# Lattice parameter b, mean nearest-neighbour distance and density for a set of crystals of space group P2_1

For 6 crystals of space group P2_1, the lattice parameter b, mean nearest-neighbour distance and density were calculated with r2SCAN+D3(BJ) using the unnamed code. The results are collected in the following table.

| crystal | b (Å) | mean nearest-neighbour distance (Å) | density (g/cm³) |
|---|---|---|---|
| Zr2Se3S | 6.656 | 2.66 | 5.62 |
| TeH6C8 | 6.401 | 1.22 | 2.16 |
| H6SeC8 | 6.134 | 1.21 | 1.86 |
| H3C8N2O2 | 8.427 | 1.20 | 1.67 |
| H6C8O | 5.906 | 1.17 | 1.37 |
| H5C7 | 5.874 | 1.14 | 1.31 |

The largest mean nearest-neighbour distance in the table belongs to Zr2Se3S, at 2.66 Å. The smallest belongs to H5C7, at 1.14 Å. If the crystals are arranged by density, they are at the same time arranged by mean nearest-neighbour distance, with no exceptions.